The table lists 13 point defects in crystals that contain silicon with their maximum atomic spin moment and gap between filled and empty levels. All values come from r2SCAN calculations run in VASP 6.6.1.

| crystal | crystal structure | defect | max. spin moment of an atom (μB) | gap between filled and empty levels (eV) |
|---|---|---|---|---|
| LaNbSi2O8 | I-4m2 | Ga-doped, cell of 48 atoms | 0.047 | 0.00 |
| Si5GeN8 | I-4 | Al-doped, cell of 56 atoms | 0.058 | 0.00 |
| Ge2SiN4 | I-42d | B-doped, cell of 28 atoms | 0.097 | 0.00 |
| Si2N2O | Cmc2_1 | Al-doped, cell of 30 atoms | 0.162 | 0.00 |
| SiO2 | I-42d | H-doped, cell of 24 atoms | 0.203 | 1.71 |
| ZnAg2SiTe4 | I-4 | I-doped, cell of 40 atoms | 0.212 | 0.39 |
| Si3Ge3N8 | C2 | N vacancy (site 4 of 4), cell of 27 atoms | 0.212 | 0.36 |
| YSiTe3 | – | Y vacancy, sheet, cell of 39 atoms | 0.225 | 0.00 |
| CdSiAs2 | I-42d | Ge-doped, cell of 32 atoms | 0.227 | 0.12 |
| SiC | P6_3mc | Mg-doped, cell of 48 atoms | 0.294 | 0.18 |
| SiGeSn2O8 | Immm | P-doped, cell of 24 atoms | 0.427 | 0.77 |
| SnSiO4 | Cmmm | 12.5% N | 0.637 | 1.90 |
| Si3Bi2O9 | P6_3/m | Ti-doped, cell of 28 atoms | 0.839 | 1.25 |

Take the 6 crystals that contain oxygen as one group. Their gap between filled and empty levels averages 0.94 eV. Everything else averages 0.15 eV. Now compare the maximum atomic spin moment with the gap between filled and empty levels. Crystals whose maximum atomic spin moment is larger mostly have a larger gap between filled and empty levels too. This is a tendency, not a strict rule. Mg-doped SiC and H-doped SiO2 break the pattern. The maximum atomic spin moment of Mg-doped SiC is larger: 0.294 μB against 0.203 μB. But its gap between filled and empty levels is smaller: 0.18 eV against 1.71 eV. Here is another exception. Ge-doped CdSiAs2 has the larger maximum atomic spin moment, 0.227 μB against 0.212 μB for I-doped ZnAg2SiTe4. Still, its gap between filled and empty levels is smaller: 0.12 eV against 0.39 eV.